The mean nearest-neighbour distance and formation energy of crystals of space group P3m1

For 15 crystals of space group P3m1, we calculated the mean nearest-neighbour distance and formation energy with PBE, using VASP. The results are collected in the table that follows.

```
crystal      mean nearest-neighbour distance (Å)  formation energy (eV/atom)
Hf3W3CN5                                    2.20                      -0.740
YGaBi2                                      2.87                      -0.092
Al6GaBAs8                                   2.41                      -0.311
TiSi4SnC4                                   1.98                       0.225
In3SbAsP                                    2.67                      -0.159
Rb5Hg3                                      3.72                      -0.117
AlGa3As2P2                                  2.41                      -0.402
SiGe3Sn4                                    2.62                       0.064
In2Au3Pd3Sn                                 2.76                      -0.203
SiGe2Pb3                                    2.76                       0.318
Al4B4As3P5                                  2.17                      -0.138
Be2HgTe2S                                   2.37                      -0.261
HfWC2                                       2.11                      -0.027
HfTa3C2N2                                   2.27                      -0.673
Pt7SiGe                                     2.53                      -0.242
```

No crystal here exceeds SiGe2Pb3 in formation energy, which reaches 0.318 eV/atom, and none falls below Hf3W3CN5, at -0.740 eV/atom. Among these crystals, no consistent link between the mean nearest-neighbour distance and the formation energy stands out. On average, the formation energy is 0.091 eV/atom for the 4 crystals that contain silicon and -0.284 eV/atom for the remaining ones.